### Calculated formation energy, mean nearest-neighbour distance and density for crystals of three elements

For 16 crystals of three elements, formation energy, mean nearest-neighbour distance and density were calculated with PET-OMAD-S in UPET and are given in the table.

```
crystal   structure  formation energy (eV/atom)  mean nearest-neighbour distance (Å)  density (g/cm³)
La4Se3S       Pm-3m                       −1.91                               2.9908             6.40
TaNbN2         P2/m                       −1.15                               2.1551            11.94
Hf2BC          R-3m                       −0.70                               2.3297            12.14
LaRuSi     P6_3/mmc                       −0.61                               2.6512             7.09
HfTa3Si8       Amm2                       −0.46                               2.5193             8.79
Li2AgGe       F-43m                       −0.34                               2.6755             5.47
Sn2SbCl       P-6m2                       −0.30                               3.0695             5.57
Zn3Te2S      I4/mmm                       −0.25                               2.5578             6.42
BiTeS          C2/m                       −0.24                               2.7599             6.87
In3Au2Sn        R3m                       −0.22                               2.8298            10.04
TaNbRu6      P4/mmm                       −0.16                               2.7210            12.80
CdSnP2         P3m1                       −0.01                               2.5013             4.81
Si3Ge2C5        R3m                        0.00                               1.9074             4.39
InAgSn         P3m1                        0.02                               2.8718             8.35
Cd3Cu3P4      P-43m                        0.13                               2.4350             5.94
InBBi2          R3m                        0.53                               2.5463             8.53
```

The data gave no sign of a clear link between formation energy and density. Averaged over the 3 crystals that contain indium, the formation energy was 0.11 eV/atom. For the rest it was −0.46 eV/atom. At the top of the range in formation energy stood InBBi2 with 0.53 eV/atom, and at the bottom La4Se3S with −1.91 eV/atom.